### Substitution energy and distance to the site's neighbours in a set of point defects in crystals that contain magnesium

The table below lists the substitution energy and distance to the site's neighbours of 18 point defects in crystals that contain magnesium, all calculated with r2SCAN+D3(BJ)-ATM in the unnamed code.

| crystal | crystal structure | defect | substitution energy (eV) | mean distance to neighbours (Å) |
|---|---|---|---|---|
| La2MgGeO6 | R-3 | Al-doped, cell of 40 atoms | -1.3 | 1.899 |
| MgCu2SiS4 | Pmn2_1 | B-doped, cell of 32 atoms | 1.4 | 1.945 |
| Mg2GeO4 | spinel | Sn-doped, cell of 56 atoms | 0.7 | 1.953 |
| MgSiO3 | Cmcm | B-doped, cell of 60 atoms | 5.3 | 1.953 |
| MgAl2O4 | Cmcm | H-doped, cell of 70 atoms | 8.0 | 2.000 |
| Ba2MgP2 | Ibam | O-doped, cell of 30 atoms | -1.2 | 2.035 |
| MgSb2O6 | P4_2/mnm | N-doped, cell of 36 atoms | 4.6 | 2.056 |
| Mg3Nb6O11 | P-3m1 | W-doped, cell of 40 atoms | 1.8 | 2.097 |
| Mg2ZnCdO4 | P4/mmm | N-doped, cell of 32 atoms | 4.8 | 2.168 |
| Mg2TaN3 | C2/m | Zr-doped, cell of 36 atoms | 0.8 | 2.181 |
| MgO | rock salt | Hf-doped, cell of 54 atoms | 5.1 | 2.215 |
| MgInAg2F7 | Imma | Cd-doped, cell of 44 atoms | 2.5 | 2.232 |
| MgO2 | Pa-3 | Na-doped, cell of 48 atoms | 4.4 | 2.247 |
| MgGeP2 | I-42d | Cu-doped, cell of 40 atoms | 1.8 | 2.320 |
| Mg3Cd3Se5S | P3m1 | P-doped, cell of 48 atoms | 2.3 | 2.510 |
| MgAlInSe4 | I-4 | Ge-doped, cell of 56 atoms | 2.8 | 2.530 |
| MgSiP2 | I-42d | In-doped, cell of 40 atoms | 1.9 | 2.566 |
| Mg2Zn2Hg3Te7 | Cm | Ga-doped, cell of 28 atoms | 1.0 | 2.740 |

The distance to the site's neighbours ranges from 1.899 Å for Al-doped La2MgGeO6 up to 2.740 Å for Ga-doped Mg2Zn2Hg3Te7. The substitution energy and the distance to the site's neighbours do not seem to be connected in any clear way here. The 9 crystals that contain oxygen have a mean distance to the site's neighbours of 2.065 Å, compared with 2.340 Å for the others. Every defect is neutral, and the energies count atoms as coming from or going to the pure elements.